Films with (100) faces that contain carbon: mean nearest-neighbour distance, work function, surface energy and density of states near the Fermi level

We calculate the mean nearest-neighbour distance, work function, surface energy and density of states near the Fermi level of 20 films with (100) faces that contain carbon with PBEsol, using GPAW 26.7.0, and collect the results in the table below.

```
crystal          crystal structure    film  mean nearest-neighbour distance (Å)  work function (eV)  surface energy (J/m²)  DOS within 0.2 eV of the Fermi level (states/eV per atom)
Si2GeC(100)                  P-4m2   8.7 Å                               2.0527               4.461                  0.935                                                      0.204
Ta2NbC3(100)                  C2/m  20.0 Å                               2.1757               3.717                  1.790                                                      0.275
Si2GeSnC2(100)                Imm2   6.2 Å                               1.9942               4.736                  1.682                                                      0.276
Ti2SiC(100)                   Imm2   7.3 Å                               2.0949               4.144                  2.285                                                      0.965
Hf4TiC5(100)                  C2/m  13.9 Å                               2.1846               3.791                  4.285                                                      0.348
YC2(100)                    I4/mmm   5.4 Å                               1.6789               3.240                  1.411                                                      0.351
Si3Ge2C(100)                 I-4m2   9.1 Å                               2.1456               4.750                  0.954                                                      0.256
Nb2C(100)                     Pnma  10.9 Å                               2.1330               3.374                  3.446                                                      0.710
Nb2CN(100)                    Imm2   8.9 Å                               2.1340               4.001                  3.044                                                      0.631
Ta5NbC6(100)                  C2/m   4.7 Å                               2.1654               4.263                  3.797                                                      0.676
GeC3(100)                     Imm2   7.1 Å                               1.5894               4.902                  0.512                                                      0.127
Si5C(100)                     Imm2   5.3 Å                               2.0255               5.142                  1.519                                                      0.548
LaC2(100)                   I4/mmm   9.7 Å                               1.7375               2.904                  1.143                                                      0.346
Si2Ge3C(100)                  Imm2   7.2 Å                               2.1569               4.704                  0.989                                                      0.206
Ge3C(100)                    P-4m2   9.1 Å                               2.1420               4.605                  0.939                                                      0.224
Si4GeC(100)                   Imm2   5.4 Å                               2.1281               4.941                  1.244                                                      0.524
CaCO(100)                     I4mm   3.6 Å                               1.6415               3.057                  0.551                                                      0.316
SiGe2C(100)                 Pmn2_1   7.7 Å                               2.0644               4.695                  1.408                                                      0.284
HfTi2Nb3C6(100)               C2/m   6.6 Å                               2.1579               3.865                  1.824                                                      0.248
TiMoC(100)                   I-4m2   6.3 Å                               2.0238               4.054                  2.389                                                      0.784
```

The density of states near the Fermi level ranges from 0.127 states/eV per atom for GeC3(100) to 0.965 states/eV per atom for Ti2SiC(100). Most crystals that have a higher surface energy also show a higher density of states near the Fermi level. The tendency does not hold for HfTi2Nb3C6(100) and LaC2(100). With 1.824 J/m² against 1.143 J/m², HfTi2Nb3C6(100) has the higher surface energy, yet its density of states near the Fermi level (0.248 states/eV per atom) is lower than that of LaC2(100) (0.346 states/eV per atom). For the 8 crystals that contain germanium, the mean density of states near the Fermi level is 0.263 states/eV per atom. For all others it is 0.516 states/eV per atom.